In a series of UPET calculations with PET-OMAD-S, the transverse speed of sound and longitudinal speed of sound were determined for 17 crystals of space group Fmmm, and the table summarizes the outcome.

| crystal | transverse speed of sound (km/s) | longitudinal speed of sound (km/s) |
|---|---|---|
| VW2Si6 | 4.4 | 7.083 |
| TiMoSi | 3.8 | 6.836 |
| ZrMoSi | 3.6 | 6.269 |
| CaCu2Si2 | 3.6 | 6.144 |
| CaPd2P2 | 2.8 | 5.422 |
| HfMoSi | 3.0 | 5.342 |
| TaMo2 | 2.5 | 5.115 |
| Nb2Mo | 2.2 | 5.048 |
| Nb2W3 | 2.3 | 4.683 |
| Mg3W2 | 2.5 | 4.646 |
| Ti2W5 | 2.2 | 4.618 |
| Nb2Ag | 2.1 | 4.603 |
| TaW2 | 2.2 | 4.471 |
| ZrNb2 | 1.6 | 4.199 |
| In3Ru2Pb | 2.3 | 4.193 |
| ZrTa2 | 1.3 | 3.515 |
| Pt2TeS | 1.4 | 3.453 |

At the upper end of the longitudinal speed of sound values stands VW2Si6 with 7.083 km/s, and at the lower end stands Pt2TeS with 3.453 km/s. A general tendency emerges from the data, in that a higher transverse speed of sound is usually found in crystals with a higher longitudinal speed of sound.

One pair that departs from this trend is Nb2Ag and In3Ru2Pb. Although the longitudinal speed of sound of Nb2Ag is higher (4.603 km/s compared with 4.193 km/s), its transverse speed of sound of 2.1 km/s is lower than the 2.3 km/s found for In3Ru2Pb. The mean longitudinal speed of sound amounts to 6.335 km/s among the 5 crystals that contain silicon and to 4.497 km/s among the remaining ones. In TiMoSi 6.836 km/s, ZrMoSi 6.269 km/s, HfMoSi 5.342 km/s, where only one element changes from one member of its group to the next, the longitudinal speed of sound becomes smaller step by step.